The following 9 crystals of space group I-42d were calculated with PW91 in SIESTA, and the table reports their density and lattice parameter c. The mean atomic mass given in the table is derived from the composition alone.

```
crystal  mean atomic mass (u)  density (g/cm³)   c (Å)
AlCuS2                   38.7             3.37  10.607
AlAgS2                   49.7             3.77  10.484
MgSiN2                   20.1             3.06   8.038
AlCuTe2                  86.4             5.02  12.166
MgSiP2                   28.6             2.20  10.320
GaAgTe2                 108.2             5.59  12.379
AlAgTe2                  97.5             5.09  12.238
MgSiAs2                  50.6             3.43  10.892
GaCuTe2                  97.1             5.64  12.229
```

Among the crystals listed, GaAgTe2 has the largest lattice parameter c, at 12.379 Å, while MgSiN2 has the smallest, at 8.038 Å. There is a general tendency for the mean atomic mass to increase along with the lattice parameter c, with some departures from it.

A case that does not fit is the comparison of AlCuS2 (lattice parameter c 10.607 Å, mean atomic mass 38.7 u) with AlAgS2 (lattice parameter c 10.484 Å, mean atomic mass 49.7 u), where the larger lattice parameter c is accompanied by a lower mean atomic mass. The 4 crystals that contain tellurium have a mean lattice parameter c of 12.253 Å, compared with 10.068 Å for the others.